Computed values of mean nearest-neighbour distance, density and band gap for crystals of space group Pa-3

Calculations with r2SCAN+D3(BJ) in the unnamed code were carried out for 10 crystals of space group Pa-3, and the resulting mean nearest-neighbour distance, density and band gap are tabulated below. The mean atomic mass is included for reference. It is fixed by the formula and does not come from the calculations.

```
crystal  mean nearest-neighbour distance (Å)  density (g/cm³)  mean atomic mass (u)  band gap (eV)
IrO2                                    1.99           12.895                    75           0.00
PtS2                                    2.40            8.653                    86           0.00
GeN2                                    1.64            6.588                    34           3.07
HfS2                                    2.56            6.584                    81           0.76
ZrTe2                                   2.92            6.373                   115           0.00
RuS2                                    2.23            6.223                    55           0.89
LaTe2                                   3.22            5.620                   131           0.00
SiSe2                                   2.51            5.380                    62           0.00
Te2C                                    1.90            4.104                    89           1.45
N                                       1.09            1.085                    14           8.09
```

The band gap and the mean nearest-neighbour distance are seen to move in opposite directions in most cases, so that crystals with a larger band gap tend to show a smaller mean nearest-neighbour distance. An exception to this is found in HfS2 and IrO2. The band gap of HfS2 is larger (0.76 eV against 0.00 eV), yet its mean nearest-neighbour distance is larger, at 2.56 Å compared with 1.99 Å.